## Calculated maximum shift of a host atom and outward shift of the neighbours of point defects in crystals that contain magnesium

We report the maximum shift of a host atom and outward shift of the neighbours of 13 point defects in crystals that contain magnesium. Every value results from a calculation with SevenNet-0 in SevenNet.

```
crystal,crystal structure,defect,max. shift of a host atom (Å),mean outward shift of neighbours (Å)
Mg5Zn2O7,C2/m,"Mg vacancy (site 3 of 3), cell of 41 atoms",0.19,0.165
Mg3NiF8,P2/m,"F vacancy (site 1 of 4), cell of 23 atoms",0.26,0.193
MgZn5O6,R3,"Zn vacancy (site 3 of 3), cell of 23 atoms",0.30,0.292
MgSiO3,Pnma,"O vacancy (3-fold site), cell of 39 atoms",0.32,-0.037
Mg3CdF8,P2/m,"F vacancy (site 4 of 4), cell of 23 atoms",0.25,0.194
Mg4SiGe,P4/mmm,"Ge-on-Si antisite, cell of 24 atoms",0.02,0.019
Mg2ZnO3,P2_1/m,"O vacancy (next to 5 Mg and 1 Zn), cell of 23 atoms",0.61,-0.023
MgAlInO4,R3m,"In-on-Al antisite, cell of 28 atoms",0.21,0.185
MgZnSnO4,Imma,"Zn-on-Mg antisite, cell of 28 atoms",0.01,0.004
MgSiAs2,R-3m,"Mg vacancy, cell of 51 atoms",0.05,0.054
RbMgF3,cubic perovskite,"Mg vacancy, cell of 34 atoms",0.27,0.264
Mg2ZnCdO4,P3m1,"Cd vacancy, cell of 31 atoms",0.30,0.127
MgZn2O3,I-4m2,"O vacancy (next to 2 Mg and 2 Zn), cell of 29 atoms",0.29,-0.126
```

- The entries do not reveal a consistent dependence of the maximum shift of a host atom on the outward shift of the neighbours.
- For the 3 entries that contain fluorine, the average outward shift of the neighbours comes to 0.217 Å, while the remaining entries average 0.066 Å.
- The Zn vacancy in MgZn5O6 has the largest outward shift of the neighbours in the table (0.292 Å), and the O vacancy in MgZn2O3 has the smallest outward shift of the neighbours (-0.126 Å).